Calculated transverse speed of sound, minimum optical phonon frequency and Poisson's ratio are given for 10 crystals of space group Amm2, using SevenNet-0 as implemented in SevenNet 0.13.0.

| crystal | transverse speed of sound (km/s) | min. optical phonon at Γ (cm⁻¹) | Poisson's ratio |
|---|---|---|---|
| K2TiTeO6 | 4.19 | 129 | 0.2160 |
| Sr2HfTiO6 | 3.45 | 69 | 0.2652 |
| CaHf2PbO6 | 2.75 | 44 | 0.2832 |
| TiTaNbN3 | 3.94 | 104 | 0.2979 |
| Ta2NbP3 | 2.90 | 70 | 0.3034 |
| Nb3Mo2CN4 | 3.94 | 82 | 0.3112 |
| Rb2CuAuO4 | 1.59 | 54 | 0.3190 |
| Hf5TaN6 | 2.83 | 75 | 0.3346 |
| KTiSn2O6 | 2.00 | 34 | 0.3735 |
| Zr2VRu3Si3 | 2.48 | 97 | 0.3852 |

The data show a tendency for transverse speed of sound to be higher where minimum optical phonon frequency is higher. For Zr2VRu3Si3 and Sr2HfTiO6, the trend is reversed: 97 cm⁻¹ against 69 cm⁻¹ in minimum optical phonon frequency, but 2.48 km/s against 3.45 km/s in transverse speed of sound, so the transverse speed of sound of Zr2VRu3Si3 is lower.